Calculations with revTPSS in VASP were carried out for 10 crystals of space group P4/mmm that contain carbon, and the resulting density of states near the Fermi level and lattice parameter a are collected in the table.

```
crystal   DOS within 0.2 eV of the Fermi level (states/eV per atom)   a (Å)
NbVC2                                                         0.503  3.0651
TiNbC2                                                        0.315  3.1170
TaNbC2                                                        0.328  3.1562
HfTiC2                                                        0.147  3.1777
ZrTiCN                                                        0.321  3.1954
HfNbC2                                                        0.295  3.2145
Hf2CN                                                         0.215  3.2294
ZrNbC2                                                        0.310  3.2417
Mn2FeSnC                                                      0.807  3.8389
FeRe2SnC                                                      0.698  4.1324
```

- The smallest lattice parameter a is obtained for NbVC2 (3.0651 Å) and the largest lattice parameter a for FeRe2SnC (4.1324 Å).
- In this set of crystals, density of states near the Fermi level and lattice parameter a do not appear to be related in any clear way.
- The mean lattice parameter a is 3.1589 Å for the 5 crystals that contain niobium and 3.5148 Å for all others in the table.

These results say nothing about whether all the crystals can be produced. Some of them are purely hypothetical.